# Table of formation energy and volume per atom for crystals of three elements

The following table covers 14 crystals of three elements and gives their formation energy and volume per atom as calculated with AM05 in SIESTA 5.4.2. The formula alone sets the mean atomic mass, so this column is not a calculated result.

| crystal | formation energy (eV/atom) | mean atomic mass (u) | volume per atom (Å³) |
|---|---|---|---|
| HgZnTe2 (P6_3mc) | -0.2128 | 130.29 | 32.0 |
| MgZn2O3 (Cm) | -1.8008 | 33.84 | 12.0 |
| Ba2PtH6 (Cmce) | -0.6558 | 52.87 | 14.1 |
| LaGa3Pt (I4mm) | -0.8279 | 108.63 | 19.7 |
| Ga2PbTe4 (Cccm) | -0.3228 | 122.44 | 32.1 |
| YGaN2 (P3m1) | -1.0185 | 46.66 | 14.7 |
| TiGe2O6 (C222) | -2.0137 | 32.12 | 17.7 |
| HfGeO4 (P-42_1m) | -2.5472 | 52.52 | 11.1 |
| Zr3NiSi4 (Pm) | -0.7293 | 55.59 | 16.1 |
| SiGe4Pb3 (P-43m) | 0.2539 | 117.53 | 29.4 |
| Ga2AsP (Cm) | -0.3703 | 61.34 | 21.9 |
| BaTiSe3 (P4mm) | -1.5309 | 84.42 | 25.7 |
| Ag3Pd3Sn2 (Pmm2) | -0.2476 | 110.04 | 16.9 |
| TiPtSi2 (Pmn2_1) | -0.6584 | 74.78 | 15.1 |

The mean atomic mass and the volume per atom mostly increase together across the table. Ba2PtH6 and TiGe2O6 go the other way. Ba2PtH6 has the higher mean atomic mass, 52.87 u against 32.12 u, and still its volume per atom is smaller, 14.1 Å³ against 17.7 Å³. The 3 crystals that contain oxygen have a mean volume per atom of 13.6 Å³, the others 21.6 Å³.